Below are 13 crystals of four elements with their bulk modulus and mean nearest-neighbour distance. All values are calculated: MACE-MPA-0, run in MACE.

| crystal | structure | bulk modulus (GPa) | mean nearest-neighbour distance (Å) |
|---|---|---|---|
| Cs2AuSbI6 | P4/mmm | 15.51 | 3.24 |
| VW2Si3Ge3 | Cm | 179.61 | 2.60 |
| CoNiSnS4 | Cm | 65.22 | 2.26 |
| Ba2TaAsO6 | P4/mmm | 116.92 | 2.19 |
| GaB3SbAs3 | Ima2 | 89.56 | 2.17 |
| Nb2VCN2 | P-3m1 | 272.51 | 2.16 |
| ZrHfSn2O8 | C2/m | 185.31 | 2.10 |
| CoNi2TeO6 | R3 | 170.03 | 1.99 |
| Li2TiCoO4 | P1 | 111.79 | 1.98 |
| GdAlGa2O6 | R3 | 162.70 | 1.96 |
| Zr2HfSiO8 | I-42m | 214.66 | 1.91 |
| HfTiV2O8 | Cm | 136.24 | 1.88 |
| BaCaC2O6 | R-3m | 55.59 | 1.57 |

Nb2VCN2 has the highest bulk modulus in the table, 272.51 GPa. Cs2AuSbI6 has the lowest, 15.51 GPa. In this table the mean nearest-neighbour distance does not follow the bulk modulus in any clear way. I split the table: 3 crystals contain vanadium, with a mean bulk modulus of 196.12 GPa. The rest have a mean of 118.73 GPa.